### Crystals of four elements, calculated minimum direct gaps

The 10 crystals of four elements in the table come with their minimum direct gaps. These are AM05 results from SIESTA. Structure relaxation was done separately, with r2SCAN. Note on the mass column: these values come from the formulas, not from the calculations.

```
crystal,structure,minimum direct gap (eV),mean atomic mass (u)
NaLiB2C2,P-6m2,1.01,12.60
Al4GaAsP4,R3m,1.87,37.65
YSc4InN6,Cm,0.47,38.97
YScGaN3,Imm2,1.51,40.93
Sr2VInO6,Fm-3m,1.74,43.70
NbAlSn2O6,Amm2,1.52,45.33
ZnSiAsP,Cc,1.17,49.84
Ba2CdGe2O7,P-42_1m,3.14,53.69
BaHfSb2O8,P-3m1,2.66,57.28
Rb12IBr10Cl,C2/m,3.93,82.79
```

Rb12IBr10Cl has the largest minimum direct gap here (3.93 eV). YSc4InN6 has the smallest (0.47 eV). In this table, minimum direct gap and mean atomic mass tend to rise together. Al4GaAsP4 and ZnSiAsP go against this tendency. Al4GaAsP4 has the larger minimum direct gap (1.87 eV against 1.17 eV), but its mean atomic mass is lower (37.65 u against 49.84 u).